### A table of basal-plane product of resistivity and mean free path, c-axis Drude plasma energy, Fermi velocity and bulk modulus for crystals that contain zirconium

Each row is one of 8 crystals that contain zirconium, and the columns give its basal-plane product of resistivity and mean free path, c-axis Drude plasma energy, Fermi velocity and bulk modulus as calculated with PBEsol using the unnamed plane-wave code.

| crystal | structure | basal-plane product of resistivity and mean free path (×10⁻¹⁶ Ω m²) | c-axis Drude plasma energy (eV) | mean Fermi velocity (×10⁵ m/s) | bulk modulus (GPa) |
|---|---|---|---|---|---|
| Zr2TiIn | P4/mmm | 10.59 | 3.934 | 2.94 | 102.68 |
| Zr2TiAl | P4/mmm | 7.77 | 4.478 | 3.36 | 108.11 |
| ZrMoN | P3m1 | 14.58 | 4.678 | 5.68 | 224.37 |
| ZrTiC2 | P4/mmm | 26.82 | 3.419 | 4.83 | 243.61 |
| ZrVC2 | P4/mmm | 12.53 | 5.415 | 4.04 | 258.74 |
| ZrHfN2 | P-6m2 | 27.48 | 7.121 | 4.92 | 271.54 |
| ZrNbCN | P3m1 | 29.19 | 4.612 | 4.91 | 283.27 |
| ZrTaN2 | P-6m2 | 18.65 | 5.824 | 4.62 | 309.33 |

In most cases a crystal with a larger basal-plane product of resistivity and mean free path than another also has a higher bulk modulus. An exception is ZrHfN2: its basal-plane product of resistivity and mean free path is larger than that of ZrTaN2 (27.48 ×10⁻¹⁶ Ω m² against 18.65 ×10⁻¹⁶ Ω m²), yet its bulk modulus is lower (271.54 GPa against 309.33 GPa).

ZrTaN2 has the highest bulk modulus, 309.33 GPa, and Zr2TiIn the lowest, 102.68 GPa. The 3 crystals that contain titanium have a mean bulk modulus of 151.47 GPa, the others one of 269.45 GPa.